# Computed net spin moment per atom and work function of films with (110) faces

All values in this table were calculated with r2SCAN, using VASP 6.6.1. It covers the net spin moment per atom and work function of 9 films with (110) faces. Before these calculations, all structures were relaxed with PBE.

```
crystal	crystal structure	film	net moment per atom (μB)	work function (eV)
SmCd(110)	CsCl type	5.5 Å	3.2	3.06
MnNi(110)	CsCl type	8.3 Å	2.3	4.48
MnCoPd2(110)	Pmmm	4.4 Å	1.8	4.73
MnGa(110)	P4/mmm	7.7 Å	1.6	4.56
FeCoNi2(110)	Pmm2	4.1 Å	1.6	4.89
MnPtSb(110)	half-Heusler	8.8 Å	1.4	4.59
MnNiAs(110)	half-Heusler	10.0 Å	1.4	4.55
FeRu2Si(110)	Heusler	6.3 Å	1.1	4.64
TiCrN2(110)	P4/mmm	6.3 Å	0.8	3.31
```

The work function did not follow the net spin moment per atom in any evident way.